### Computed minimum direct gaps of crystals that contain aluminium

The minimum direct gaps in the following table were computed in CP2K with optB88-vdW, for 16 crystals that contain aluminium. The relaxation of the structures was done separately, with PBE, before these calculations. I added the mean atomic mass for comparison. It comes from the formula, not from the calculations.

\begin{tabular}{lrr}
\hline
crystal & mean atomic mass (u) & minimum direct gap (eV) \\
\hline
AlPO4 (P3\_121) & 20.3 & 5.70 \\
Al4GaBN6 (P3m1) & 22.7 & 3.50 \\
AlGaBN3 (P3m1) & 24.9 & 3.23 \\
ScAl4BN6 (P3m1) & 20.6 & 3.07 \\
Al2InBN4 (Pm) & 29.5 & 2.09 \\
AlInO3 (Imma) & 38.0 & 1.78 \\
YSc2Al2N5 (R-3m) & 30.3 & 1.51 \\
Al5AgS8 (F-43m) & 35.7 & 1.36 \\
Y2AlGaN4 (Pmm2) & 41.3 & 1.24 \\
LuMgAlC2 (P-4m2) & 50.1 & 1.21 \\
Sc4AlInN6 (Pmmn) & 33.8 & 0.98 \\
Sc5Al3N8 (Pm) & 26.1 & 0.54 \\
Al3Ga3As5N (Pmm2) & 56.6 & 0.53 \\
AlGaIn2N4 (P3m1) & 47.8 & 0.53 \\
Al6Sb3AsP2 (Cm) & 55.3 & 0.42 \\
AlB4Sb5 (Imm2) & 67.9 & 0.29 \\
\hline
\end{tabular}

AlPO4 has the largest minimum direct gap in the table, 5.70 eV, and AlB4Sb5 the smallest, 0.29 eV. Crystals with a higher mean atomic mass mostly have a smaller minimum direct gap. AlInO3 and Sc5Al3N8 go against this. The mean atomic mass of AlInO3 is higher (38.0 u against 26.1 u), but its minimum direct gap is larger than that of Sc5Al3N8 (1.78 eV against 0.54 eV). AlPO4 and ScAl4BN6 have nearly the same mean atomic mass (20.3 u and 20.6 u), but clearly different minimum direct gaps: 5.70 eV against 3.07 eV.

One limitation is that calculations of this kind can't tell whether all these crystals can be made. Some of them have only been described on paper.